# Computed density and volume per atom of selected crystals of two elements

The calculations used r2SCAN+D4 as implemented in VASP. They were carried out for 12 crystals of two elements. The table gives the resulting density and volume per atom. Mean atomic masses come from the formulas alone. No calculation was needed for them.

```
crystal    structure  density (g/cm³)  volume per atom (Å³)  mean atomic mass (u)
LiW            Fd-3m             10.8                 14.70                    95
PtSe     zinc blende             10.2                 22.25                   137
NbH           I4/mmm              7.8                 10.00                    47
MoTe2       P6_3/mmc              7.5                 25.91                   117
MoSe2       P6_3/mmc              6.8                 20.80                    85
La2O3          P-3m1              6.7                 16.23                    65
SnTe       rock salt              6.4                 31.99                   123
BAs        CsCl type              5.8                 12.38                    43
Y2Ge3          P-6m2              5.6                 23.33                    79
GaSb     zinc blende              5.6                 28.46                    96
CdSe        wurtzite              5.6                 28.62                    96
LiH        rock salt              0.8                  7.82                     4
```

The largest volume per atom in the table belongs to SnTe, with 31.99 Å³. The smallest belongs to LiH, with 7.82 Å³. In most pairs of crystals, the one with the higher mean atomic mass also has the larger volume per atom.

PtSe does not fit this pattern when set beside CdSe. Its mean atomic mass is higher, 137 u against 96 u. Its volume per atom is smaller, 22.25 Å³ against 28.62 Å³. A similar mean atomic mass does not imply a similar volume per atom. LiW has 95 u and GaSb has 96 u. The volumes per atom are 14.70 Å³ and 28.46 Å³.